## Point defects in crystals that contain oxygen: density of states near the Fermi level and defect formation energy

With VASP, the density of states near the Fermi level and defect formation energy were computed at the r2SCAN level for 9 point defects in crystals that contain oxygen, which are collected in the following table.

```
crystal        crystal structure                                     defect  DOS within 0.4 eV of the Fermi level (states/eV per atom)  defect formation energy (eV)
CrO2                    P4_2/mnm                O vacancy, cell of 23 atoms                                                      0.304                         -0.59
Sr2AlMoO6                  Fm-3m               Sr vacancy, cell of 39 atoms                                                      0.260                          4.68
Sc2CO                       R-3m               Sc vacancy, cell of 27 atoms                                                      0.315                          7.30
Ba2RuPbO6                   I4/m        Pb-on-Ba antisite, cell of 30 atoms                                                      0.143                          4.40
NaTiO2                       R3m  O vacancy (3-fold site), cell of 27 atoms                                                      0.453                          6.26
TiTaPb2O6                 P4/mmm               Pb vacancy, cell of 29 atoms                                                      0.150                         -1.52
Ti6NO2                     P-31m           O interstitial, cell of 28 atoms                                                      0.566                         -5.00
CsO2                      I4/mmm           N interstitial, cell of 25 atoms                                                      1.235                         -1.08
Ba2CaNb4PbO12             I4/mmm               Nb vacancy, cell of 39 atoms                                                      0.151                          1.05
```

Of all entries, the Sc vacancy in Sc2CO has the highest defect formation energy, at 7.30 eV, and the O interstitial in Ti6NO2 the lowest, at -5.00 eV. In this table, the defect formation energy does not follow the density of states near the Fermi level in any clear way. All defects are treated as neutral. Their energies refer to atoms exchanged with the pure elements.